# Elastic constant C11 and longitudinal speed of sound of crystals that contain cobalt

The calculations used PET-OMat-S in UPET and cover 13 crystals that contain cobalt. For each, the table gives the elastic constant C11 and longitudinal speed of sound.

| crystal | structure | C11 (GPa) | longitudinal speed of sound (km/s) |
|---|---|---|---|
| TiCoN2 | P3m1 | 342.97 | 7.3 |
| Co3NiSi3Ge | R3 | 320.04 | 6.6 |
| LiFe3Co3Si3Ge | R3m | 297.63 | 6.5 |
| Ca2CoWO6 | Fm-3m | 246.72 | 6.5 |
| Al3CoNiCu | P3m1 | 271.49 | 6.2 |
| HfCo6Si3Ge3 | P-6m2 | 314.32 | 6.2 |
| SrCo3O4 | Pm-3m | 225.79 | 6.2 |
| Co5Ru3 | P-6m2 | 394.76 | 6.0 |
| Co4NiRh | P3m1 | 352.19 | 5.8 |
| TiTaAl2Co4 | P4/mmm | 221.18 | 5.6 |
| Co2Ni9Pt | P-3m1 | 347.35 | 5.6 |
| CoNiMo | P3m1 | 276.02 | 5.3 |
| HfCo2 | cubic Laves | 251.14 | 4.7 |

No consistent trend connects the longitudinal speed of sound with the elastic constant C11 in this table. Despite a similar longitudinal speed of sound, 6.6 km/s for Co3NiSi3Ge and 6.5 km/s for Ca2CoWO6, the two crystals differ clearly in elastic constant C11: 320.04 GPa against 246.72 GPa. TiCoN2 shows the highest longitudinal speed of sound, 7.3 km/s. At the other end, HfCo2 has the lowest longitudinal speed of sound, 4.7 km/s.